The table holds calculated Fermi velocity, density and volume per atom. It covers 6 crystals that contain tantalum. The method is PBEsol, and the program is Quantum ESPRESSO.

| crystal | structure | mean Fermi velocity (×10⁵ m/s) | density (g/cm³) | volume per atom (Å³) |
|---|---|---|---|---|
| HfTa3 | Cmmm | 3.8 | 16.225 | 18.5 |
| TaH2 | fluorite | 5.5 | 13.400 | 7.6 |
| TiTaN2 | P4/mmm | 8.1 | 10.739 | 9.9 |
| TiTaSiC | R3m | 4.5 | 8.425 | 13.3 |
| TaNbP2 | P3m1 | 2.2 | 7.445 | 18.7 |
| SrTaSe2 | P-6m2 | 3.5 | 6.937 | 25.5 |

The density ranges from 6.937 g/cm³ for SrTaSe2 to 16.225 g/cm³ for HfTa3. Crystals with a higher density mostly have a smaller volume per atom. Compare HfTa3 with TiTaN2. The density of HfTa3, 16.225 g/cm³, is higher than the 10.739 g/cm³ of TiTaN2. The volume per atom of HfTa3, 18.5 Å³, is larger than the 9.9 Å³ of TiTaN2. This goes against the tendency. The heavier atoms of HfTa3 account for its higher density. Its mean atomic mass is 180.3 u. The value for TiTaN2 is 64.2 u. This more than offsets the larger volume per atom of HfTa3.